# Computed band gap, lattice parameter a and density across a set of crystals of space group I-42d

This table reports the band gap, lattice parameter a and density of 16 crystals of space group I-42d, calculated with PBE using CP2K. The column of mean atomic masses is derived from the formulas rather than computed.

| crystal | mean atomic mass (u) | band gap (eV) | a (Å) | density (g/cm³) |
|---|---|---|---|---|
| SiO2 | 20.03 | 5.746 | 5.01 | 2.158 |
| KLiF2 | 21.01 | 6.235 | 5.78 | 2.320 |
| ZnCl2 | 45.43 | 4.022 | 5.84 | 2.635 |
| ZrSe2 | 83.06 | 1.642 | 6.20 | 3.882 |
| CuBS2 | 34.62 | 1.798 | 5.02 | 4.002 |
| Si2GeN4 | 26.40 | 3.054 | 6.59 | 4.212 |
| LiInSe2 | 69.93 | 1.501 | 6.05 | 4.266 |
| CdSnP2 | 73.27 | 0.215 | 6.01 | 4.575 |
| ZnGeAs2 | 71.96 | 0.000 | 5.77 | 5.036 |
| AlAgTe2 | 97.51 | 0.941 | 6.44 | 5.120 |
| MnCdTe2 | 105.64 | 1.595 | 6.49 | 5.162 |
| CdSnAs2 | 95.24 | 0.000 | 6.24 | 5.306 |
| ZnSnSb2 | 106.90 | 0.000 | 6.41 | 5.356 |
| InCuSe2 | 84.08 | 0.000 | 5.89 | 5.431 |
| InCuTe2 | 108.39 | 0.000 | 6.33 | 5.678 |
| GaInN2 | 53.14 | 0.264 | 4.84 | 6.328 |

Crystals with a larger band gap tend to have a lower density. Compared with ZnGeAs2, GaInN2 has a larger band gap (0.264 eV vs. 0.000 eV) and still a higher density (6.328 g/cm³ vs. 5.036 g/cm³), contrary to the trend. Averaged over the 3 entries that contain tin, the band gap is 0.072 eV, whereas the remaining crystals average 2.061 eV.